## Phosphorus-doped crystals: maximum gap near the Fermi level, change in volume per atom and substitution energy

The numbers below are calculated, not measured. They give maximum gap near the Fermi level, change in volume per atom and substitution energy for 13 phosphorus-doped crystals, from PBEsol runs in VASP.

| crystal | crystal structure | defect | max. gap near the Fermi level (eV) | change in volume (%) | substitution energy (eV) |
|---|---|---|---|---|---|
| Cu7AgO4 | P2/m | P-doped, cell of 24 atoms | 0.20 | 3.90 | 2.17 |
| Si6Ge5Sn | P3m1 | P-doped, cell of 36 atoms | 0.36 | -0.18 | -0.10 |
| Si9Ge | I-4 | P-doped, cell of 30 atoms | 0.46 | -0.91 | 0.15 |
| PtS | P4_2/mmc | P-doped, +1.5% biaxial strain in the (001) plane, cell of 32 atoms | 0.56 | 0.40 | 0.60 |
| Cu2O | P4_2/nnm | P-doped, +0.8% biaxial strain in the (001) plane, cell of 24 atoms | 0.64 | 5.55 | 2.40 |
| Hf2SN2 | P6_3/mmc | P-doped, cell of 30 atoms | 0.75 | 0.20 | 2.57 |
| Ga2InN3 | R3 | P-doped, cell of 24 atoms | 0.75 | 4.83 | 0.90 |
| Al2Ga2SbAs3 | C2 | P-doped, cell of 32 atoms | 0.78 | -0.76 | -0.19 |
| K3SbSe4 | R3c | P-doped, cell of 32 atoms | 0.87 | -0.39 | 2.42 |
| SiC | P6_3mc | P-doped, +1% biaxial strain in the (0001) plane, cell of 32 atoms | 1.86 | -0.52 | 1.94 |
| HfSO | P2_13 | P-doped, cell of 24 atoms | 1.91 | 0.27 | 3.12 |
| Si2N2O | Cmc2_1 | P-doped, cell of 30 atoms | 3.18 | 1.99 | 6.60 |
| BN | wurtzite | P-doped, cell of 48 atoms | 4.27 | 3.73 | 6.68 |

Of all these crystals, P-doped BN has the largest maximum gap near the Fermi level and P-doped Cu7AgO4 the smallest. The values are 4.27 eV and 0.20 eV. Crystals with a higher substitution energy mostly have a larger maximum gap near the Fermi level as well. It's a tendency, not a rule.

P-doped Cu7AgO4 and P-doped Al2Ga2SbAs3 go against this. P-doped Cu7AgO4 has the higher substitution energy of the two (2.17 eV against -0.19 eV), but its maximum gap near the Fermi level is smaller: 0.20 eV against 0.78 eV. The mean maximum gap near the Fermi level is 2.24 eV for the 4 crystals that contain nitrogen. For all others it is 0.85 eV. For the defects: they are neutral, and atoms go to or come from the pure elements.